The table below lists the lattice parameter b, formation energy and lattice parameter c of 6 crystals of space group Pnnm that contain tin, as calculated with PBEsol in VASP 6.6.1.

```
crystal   b (Å)  formation energy (eV/atom)  c (Å)
CuPdSn2  7.0491                     -0.3210  4.106
CoPdSn2  6.9222                     -0.2817  3.927
CoNiSn2  6.7708                     -0.1991  3.850
CuAuSn2  7.2786                     -0.1437  4.309
CuAgSn2  7.2543                     -0.0111  4.296
SiSn     7.2578                      0.1149  4.232
```

As a rule, those crystals whose lattice parameter c is larger also have a lattice parameter b that is larger. Not every pair follows the trend. CuAgSn2, whose lattice parameter c is larger than that of SiSn (4.296 Å versus 4.232 Å), has a lattice parameter b of 7.2543 Å, which is smaller than the 7.2578 Å found for SiSn. Averaged over the 3 crystals that contain copper, the lattice parameter c is 4.237 Å. For the remaining crystals the average is 4.003 Å.